**Bismuth-doped crystals compared by distance to the site's neighbours, density of states near the Fermi level and substitution energy**

What this table holds is the distance to the site's neighbours, density of states near the Fermi level and substitution energy of 7 bismuth-doped crystals. None of it is measured: every value comes from rev-vdW-DF2 calculations run in VASP.

| crystal | crystal structure | defect | mean distance to neighbours (Å) | DOS within 0.4 eV of the Fermi level (states/eV per atom) | substitution energy (eV) |
|---|---|---|---|---|---|
| NbMoSe4 | P-6m2 | Bi-doped, cell of 24 atoms | 2.7969 | 0.65 | 4.2 |
| TiMo3Te5Se3 | P3m1 | Bi-doped, cell of 36 atoms | 2.8984 | 0.34 | 1.7 |
| VS2 | P6_3mc | Bi-doped, cell of 24 atoms | 2.6173 | 0.62 | 4.8 |
| TaWSe3S | P3m1 | Bi-doped, cell of 24 atoms | 2.9928 | 0.35 | 2.8 |
| NbW3SeS7 | P3m1 | Bi-doped, cell of 48 atoms | 3.0447 | 0.16 | 1.0 |
| TiPtSe2S2 | P-3m1 | Bi-doped, cell of 24 atoms | 2.9346 | 0.37 | 1.9 |
| TaTeSe | P-6m2 | Bi-doped, cell of 24 atoms | 3.0695 | 0.66 | 2.1 |

If you run down the column, Bi-doped TaTeSe has the highest density of states near the Fermi level at 0.66 states/eV per atom, and Bi-doped NbW3SeS7 has the lowest at 0.16 states/eV per atom. The density of states near the Fermi level and the substitution energy go the same way on the whole, in that the higher the one, the higher the other, as a rule rather than without fail.

An exception is Bi-doped TaTeSe: its density of states near the Fermi level is higher than that of Bi-doped VS2 (0.66 states/eV per atom against 0.62 states/eV per atom), yet its substitution energy is lower (2.1 eV against 4.8 eV). With densities of states near the Fermi level of 0.65 states/eV per atom and 0.66 states/eV per atom, Bi-doped NbMoSe4 and Bi-doped TaTeSe are practically level, while their substitution energies, 4.2 eV and 2.1 eV, differ clearly. Of the crystals here, 4 contain sulfur. Their mean density of states near the Fermi level is 0.38 states/eV per atom, against 0.55 states/eV per atom for the others.

The defects here are neutral, and their energies are for atoms exchanged with the pure elements.